The 10 crystals that contain copper in the table are listed with their formation energy, density and volume per atom. These were obtained from calculations with PET-MAD-S 1.6+D3(BJ) in UPET 0.3.1. The mean atomic mass requires no calculation beyond the formula.

| crystal | formation energy (eV/atom) | density (g/cm³) | mean atomic mass (u) | volume per atom (Å³) |
|---|---|---|---|---|
| Ga2CuAgTe3Se (Pc) | -0.33 | 5.89 | 97 | 27.25 |
| CuBiAsCl (P3m1) | -0.29 | 5.94 | 96 | 26.78 |
| BaCuTeF (P4/nmm) | -2.17 | 6.44 | 87 | 22.39 |
| AlCuTe2 (P3m1) | -0.32 | 5.30 | 86 | 27.07 |
| Ga6Cu2AsP3Te4 (Fmm2) | -0.39 | 5.40 | 76 | 23.54 |
| CuBr (wurtzite) | -0.43 | 5.39 | 72 | 22.11 |
| CuBiCl4 (C2/m) | -0.92 | 4.61 | 69 | 24.89 |
| Cu2HgSiS4 (I-42m) | -0.56 | 5.33 | 61 | 18.85 |
| AlCuSeS (P-4) | -0.87 | 4.27 | 50 | 19.58 |
| CuCl (P4_2/ncm) | -0.54 | 3.97 | 49 | 20.70 |

Highest value of volume per atom: Ga2CuAgTe3Se, 27.25 Å³. Lowest value: Cu2HgSiS4, 18.85 Å³. A larger volume per atom generally goes with a higher mean atomic mass. Compare CuBiCl4 with BaCuTeF: the volume per atom is 24.89 Å³ and 22.39 Å³, so CuBiCl4 has the larger volume per atom. The mean atomic mass of CuBiCl4 (69 u) is nevertheless lower than that of BaCuTeF (87 u). Mean volume per atom: 25.06 Å³ for the 4 crystals that contain tellurium, 22.15 Å³ for the rest.